This data set holds 11 point defects in crystals that contain oxygen with their distance to the site's neighbours and maximum gap near the Fermi level, all calculated with PBEsol using the unnamed code.

\begin{tabular}{lrrrr}
\hline
crystal & crystal structure & defect & mean distance to neighbours (Å) & max. gap near the Fermi level (eV) \\
\hline
LuScSi2O7 & C2 & Cl-doped, cell of 33 atoms & 2.7270 & 3.88 \\
CaSO4 & Cmcm & Ag-doped, cell of 48 atoms & 2.4961 & 5.03 \\
Sr2TiGeO6 & Fm-3m & Cl-doped, cell of 40 atoms & 2.2625 & 2.49 \\
Al2O3 & R-3c & Hg-doped, cell of 70 atoms & 2.1947 & 4.12 \\
ZrO2 & P4\_2/nmc & Cd-doped, cell of 48 atoms & 2.1888 & 3.87 \\
MgZnGe2O6 & R3 & Ag-doped, cell of 40 atoms & 2.1446 & 1.78 \\
MgZn2O3 & Pmm2 & Y-doped, cell of 48 atoms & 2.1277 & 1.18 \\
Ta3VO10 & Pm & 5\% F & 2.0642 & 1.26 \\
BaNiO2 & Cmcm & Pt-doped, cell of 32 atoms & 2.0310 & 0.21 \\
MgSiO3 & C2/c & 25\% Sb & 2.0118 & 2.29 \\
Li2CrO4 & Cmcm & 12.5\% V & 1.7079 & 2.37 \\
\hline
\end{tabular}

The distance to the site's neighbours ranged from 1.7079 Å for Li2CrO4 with 12.5% V to 2.7270 Å for Cl-doped LuScSi2O7. A larger distance to the site's neighbours tended to go with a larger maximum gap near the Fermi level in this table. Not every pair followed it. Y-doped MgZn2O3 had a larger distance to the site's neighbours than Li2CrO4 with 12.5% V (2.1277 Å against 1.7079 Å), but a maximum gap near the Fermi level of 1.18 eV, which was smaller than the 2.37 eV of Li2CrO4 with 12.5% V. Pt-doped BaNiO2 and MgSiO3 with 25% Sb showed that a similar distance to the site's neighbours (2.0310 Å against 2.0118 Å) need not mean a similar maximum gap near the Fermi level: they had 0.21 eV and 2.29 eV.